Table of bulk modulus, volume per atom and Debye temperature for crystals of space group P4/mmm

This table covers 9 crystals of space group P4/mmm. Its columns hold the bulk modulus, volume per atom and Debye temperature, which we obtain from SevenNet-l3i5 calculations in SevenNet.

| crystal | bulk modulus (GPa) | volume per atom (Å³) | elastic Debye temperature (K) |
|---|---|---|---|
| HfMoCN | 279.7 | 11.38 | 463.64 |
| Ti2MnFe | 226.7 | 13.08 | 402.85 |
| Sc2TaNbRu4 | 196.4 | 16.20 | 303.47 |
| Mg2ZrTiO6 | 169.4 | 12.70 | 611.77 |
| Sr3Hf2NbO9 | 166.0 | 14.05 | 475.76 |
| Cu6AuSn | 131.6 | 13.90 | 237.94 |
| Al4CuAg | 84.8 | 17.89 | 318.56 |
| CdPbSeS | 57.0 | 25.64 | 219.81 |
| Na2BrCl | 21.0 | 25.35 | 236.48 |

Where the Debye temperature is higher, the volume per atom tends to be smaller. Sr3Hf2NbO9 and Ti2MnFe break the tendency. The Debye temperature is higher for Sr3Hf2NbO9 (475.76 K, against 402.85 K), while the volume per atom is larger for Sr3Hf2NbO9 (14.05 Å³, against 13.08 Å³). We find the highest Debye temperature for Mg2ZrTiO6, at 611.77 K, and the lowest Debye temperature for CdPbSeS, at 219.81 K.